## Transverse speed of sound and volume per atom across crystals that contain tin

The table below covers 8 crystals that contain tin. The transverse speed of sound and volume per atom in it were calculated with r2SCAN, using VASP 6.6.1.

| crystal | structure | transverse speed of sound (km/s) | volume per atom (Å³) |
|---|---|---|---|
| SnS2 | I-42d | 1.5 | 28.883 |
| CdSnSb2 | I-42d | 1.9 | 35.003 |
| Sc2FeGe2Sn4 | I4/mmm | 2.2 | 21.264 |
| Sn3PbSe3S | P4/mmm | 2.2 | 27.127 |
| SiSn | P-6m2 | 3.0 | 27.123 |
| FeRu2Sn | Heusler | 3.1 | 14.824 |
| GeSnO4 | Cmmm | 4.2 | 10.721 |
| SnSiO4 | P-42_1m | 4.9 | 9.845 |

If you sort by transverse speed of sound, the volume per atom mostly goes down, so a higher transverse speed of sound tends to come with a smaller volume per atom. If you compare CdSnSb2 with SnS2, it goes against the trend. CdSnSb2 has the higher transverse speed of sound (1.9 km/s against 1.5 km/s), and still its volume per atom (35.003 Å³) is larger than that of SnS2 (28.883 Å³). Among these crystals, SnSiO4 has the highest transverse speed of sound, 4.9 km/s, while SnS2 has the lowest, 1.5 km/s.